Calculations with SevenNet-0, carried out in SevenNet 0.13.0, provided the maximum zone-centre phonon frequency without LO shift, bulk modulus and elastic constant C11 of the 12 crystals that contain sulfur given in the table.

<table>
<tr><th>crystal</th><th>max. phonon at Γ, no LO shift (cm⁻¹)</th><th>bulk modulus (GPa)</th><th>C11 (GPa)</th></tr>
<tr><td>CaMnS2 (R3m)</td><td>279.1</td><td>44</td><td>62.2</td></tr>
<tr><td>Mg6TeSeS4 (P3m1)</td><td>358.2</td><td>46</td><td>69.2</td></tr>
<tr><td>Cd6TeSeS4 (P3m1)</td><td>264.6</td><td>46</td><td>63.8</td></tr>
<tr><td>Pb3SeS2 (P-3m1)</td><td>220.6</td><td>47</td><td>74.6</td></tr>
<tr><td>Zn4TeSe2S (P3m1)</td><td>258.8</td><td>55</td><td>81.7</td></tr>
<tr><td>CaMg2Sn2S5 (I4/mmm)</td><td>321.2</td><td>56</td><td>87.7</td></tr>
<tr><td>Cd5S4O (I-4m2)</td><td>319.6</td><td>58</td><td>87.2</td></tr>
<tr><td>Y2S3 (P-3m1)</td><td>283.6</td><td>67</td><td>104.3</td></tr>
<tr><td>Ca2SO (P4/mmm)</td><td>325.1</td><td>67</td><td>129.7</td></tr>
<tr><td>Cu7HgTe2S6 (P3m1)</td><td>329.8</td><td>72</td><td>79.7</td></tr>
<tr><td>HfGeSO2 (P4/mmm)</td><td>539.2</td><td>133</td><td>394.4</td></tr>
<tr><td>Zr2SN (R-3m)</td><td>370.9</td><td>158</td><td>238.6</td></tr>
</table>

- The bulk moduli and elastic constants C11 in the table are broadly correlated: crystals with a higher bulk modulus mostly show a higher elastic constant C11.
- An exception to this trend is Cu7HgTe2S6: its bulk modulus is higher than that of CaMg2Sn2S5 (72 GPa vs 56 GPa), yet its elastic constant C11 is lower (79.7 GPa vs 87.7 GPa).
- Of the crystals listed, Zr2SN has the highest bulk modulus (158 GPa) and CaMnS2 the lowest bulk modulus (44 GPa).